The values of formation energy and band gap shown here for 6 crystals of space group Pmc2_1 that contain antimony come from PBEsol calculations carried out in Quantum ESPRESSO.

<table>
<tr><th>crystal</th><th>formation energy (eV/atom)</th><th>band gap (eV)</th></tr>
<tr><td>InAlSb2</td><td>−0.086</td><td>0.50</td></tr>
<tr><td>AlBSbN</td><td>−0.190</td><td>0.00</td></tr>
<tr><td>GaInSbP</td><td>−0.169</td><td>0.27</td></tr>
<tr><td>GaAlSb2</td><td>−0.110</td><td>0.45</td></tr>
<tr><td>TaSbO5</td><td>−2.048</td><td>0.22</td></tr>
<tr><td>Y2MgGeSb</td><td>−0.821</td><td>0.00</td></tr>
</table>

The band gap and the formation energy go roughly together in this table, in that a larger band gap usually comes with a higher formation energy. Comparing TaSbO5 and AlBSbN shows an exception. The band gap is larger for TaSbO5 (0.22 eV) than for AlBSbN (0.00 eV). The formation energy, however, is lower for TaSbO5 (−2.048 eV/atom) than for AlBSbN (−0.190 eV/atom).